# Calculated outward shift of the neighbours and maximum shift of a host atom of point defects in crystals that contain indium

Here we look at 12 point defects in crystals that contain indium. For each one, the outward shift of the neighbours and maximum shift of a host atom were calculated with GFN1-xTB, using tblite.

| crystal | crystal structure | defect | mean outward shift of neighbours (Å) | max. shift of a host atom (Å) |
|---|---|---|---|---|
| Ga3InO6 | Cm | In-on-Ga antisite (site 2 of 3), cell of 30 atoms | 0.17 | 0.173 |
| AlGaIn2P4 | R3m | Ga-on-Al antisite, cell of 32 atoms | 0.05 | 0.079 |
| AlGaInP3 | P3m1 | P-on-Al antisite, cell of 24 atoms | -0.04 | 0.255 |
| Al3In2As3P2 | R3m | P-on-As antisite (site 2 of 3), cell of 30 atoms | -0.04 | 0.055 |
| InP | I-4m2 | In vacancy, +2% biaxial strain in the (001) plane, cell of 31 atoms | -0.15 | 0.150 |
| AlIn2AsP2 | P3m1 | P-on-In antisite (next to 3 As and 1 P), cell of 24 atoms | -0.17 | 0.195 |
| Al3InP4 | Amm2 | P-on-In antisite, cell of 32 atoms | -0.18 | 0.277 |
| In6P5N | C222 | P vacancy (site 1 of 3), cell of 23 atoms | -0.34 | 0.537 |
| In4AsP3 | Amm2 | As vacancy, cell of 31 atoms | -0.47 | 0.625 |
| In4SbAs2P | R3m | As vacancy (site 2 of 2), cell of 31 atoms | -0.54 | 0.778 |
| In4As3P | R3m | As vacancy (site 2 of 3), cell of 31 atoms | -0.55 | 0.730 |
| GaIn2AsP2 | P3m1 | In vacancy (next to 3 As and 1 P), cell of 23 atoms | -0.76 | 0.970 |

The maximum shift of a host atom ranges from 0.055 Å for the P-on-As antisite in Al3In2As3P2 up to 0.970 Å for the In vacancy in GaIn2AsP2. The maximum shift of a host atom and the outward shift of the neighbours tend to move in opposite directions in this table, although not without exception.

Not every pair follows this. The outward shift of the neighbours of the In-on-Ga antisite in Ga3InO6 (0.17 Å) is larger than that of the P-on-As antisite in Al3In2As3P2 (-0.04 Å), even though the In-on-Ga antisite in Ga3InO6 has a larger maximum shift of a host atom, 0.173 Å against 0.055 Å. Splitting the table in two is useful here: the 5 crystals that contain aluminium average 0.172 Å in maximum shift of a host atom, and the others average 0.566 Å.